We calculated the degree of spin polarisation near the Fermi level and net spin moment per atom of 16 crystals that contain nitrogen with PBEsol, using VASP. The results are summarized in the table. The crystal structures had been relaxed with PBE before these calculations.

```
crystal,degree of spin polarisation (%),net moment per atom (μB)
ZrV3N4 (Cmmm),28,0.128
SrFeC2N (P4/mmm),48,0.163
HfTa2CrN4 (P3m1),14,0.175
Ta2CrRuN4 (P3m1),12,0.196
TiTa2CrN4 (P3m1),7,0.213
SrFeSe2N (P4/mmm),44,0.269
SrFeS2N (P4/mmm),55,0.302
V3Mn3Ga2N2 (P-4m2),4,0.384
Zr3VN (Cmcm),6,0.443
Mn2GaCoN (P4/mmm),6,0.533
La2Mn2N3Cl3 (P-6m2),20,0.736
Co3RuN (C2),52,0.739
Mn3CoN (R3m),14,0.778
VCo3N (Pm-3m),36,0.936
Co4N (Pm-3m),81,1.264
Mn2Co2N (Cmmm),23,1.403
```

The net spin moment per atom is largest for Mn2Co2N and smallest for ZrV3N4, with values of 1.403 μB and 0.128 μB. The net spin moment per atom does not follow the degree of spin polarisation near the Fermi level in any clear way across this set.